### Data on ionisation energy, electron affinity and band gap for sheets that contain sulfur

For 11 sheets that contain sulfur, the ionisation energy, electron affinity and band gap were calculated with LDA using Quantum ESPRESSO and are given below. Prior relaxation of the structures used PBE+D3(BJ).

| crystal | form | ionisation energy (eV) | electron affinity (eV) | band gap (eV) |
|---|---|---|---|---|
| WS2 | turned 180°, S over a hollow | 5.5 | 4.143 | 1.4 |
| Sb2S2IBr | single layer | 5.9 | 4.203 | 1.7 |
| Sb2S3 | 2 layers | 5.6 | 4.478 | 1.1 |
| In4Te2SeS | 2 layers | 5.5 | 4.766 | 0.8 |
| InS | 2 layers | 6.3 | 5.077 | 1.2 |
| Bi2Se2S | 2 layers | 5.9 | 5.417 | 0.4 |
| SnS2 | single layer | 6.9 | 5.533 | 1.4 |
| ZrS2 | single layer | 6.6 | 5.580 | 1.0 |
| HgSO4 | 2 layers | 7.5 | 5.765 | 1.7 |
| HfTiS4 | single layer | 6.2 | 5.901 | 0.3 |
| GeSnS4 | 2 layers | 6.6 | 5.926 | 0.7 |

A higher ionisation energy mostly goes with a larger electron affinity. SnS2 departs from this trend: its ionisation energy of 6.9 eV exceeds the 6.2 eV of HfTiS4, yet its electron affinity of 5.533 eV is smaller than the 5.901 eV of HfTiS4. Another counterexample involves Sb2S2IBr and In4Te2SeS. Although Sb2S2IBr has the higher ionisation energy of the two (5.9 eV against 5.5 eV), its electron affinity of 4.203 eV is smaller than the value of 4.766 eV for In4Te2SeS.